This table holds calculated values of the effective electron mass and maximum atomic spin moment for 11 crystals that contain manganese. The calculations were done in VASP 6.6.1 at the r2SCAN level.

```
crystal     structure  electron mass (mₑ)  max. spin moment of an atom (μB)
Sc4MnZnSe8      F-43m                0.24                             4.379
MgMnO2         P2_1/m                0.36                             4.463
Sr2MnO3          C2/c                0.41                             4.275
NaMnPO4          Pnma                0.46                             4.577
V2Mn2O7          C2/m                1.45                             4.375
Ca3Mn2O8         R-3m                1.61                             1.678
Na2MnF6         Fm-3m                1.93                             2.776
K2MnF6          Fm-3m                2.59                             2.781
Rb2MnF6         Fm-3m                3.15                             2.781
LaMnPO         P4/nmm                3.35                             3.854
Cs2MnF6         Fm-3m                4.03                             2.780
```

The largest effective electron mass in the table belongs to Cs2MnF6 (4.03 mₑ). The smallest effective electron mass belongs to Sc4MnZnSe8 (0.24 mₑ). There is a general tendency for the maximum atomic spin moment to be smaller in crystals whose effective electron mass is larger. An exception appears with LaMnPO and Ca3Mn2O8. The maximum atomic spin moment of LaMnPO is larger (3.854 μB, against 1.678 μB for Ca3Mn2O8), even though LaMnPO has the larger effective electron mass (3.35 mₑ, against 1.61 mₑ).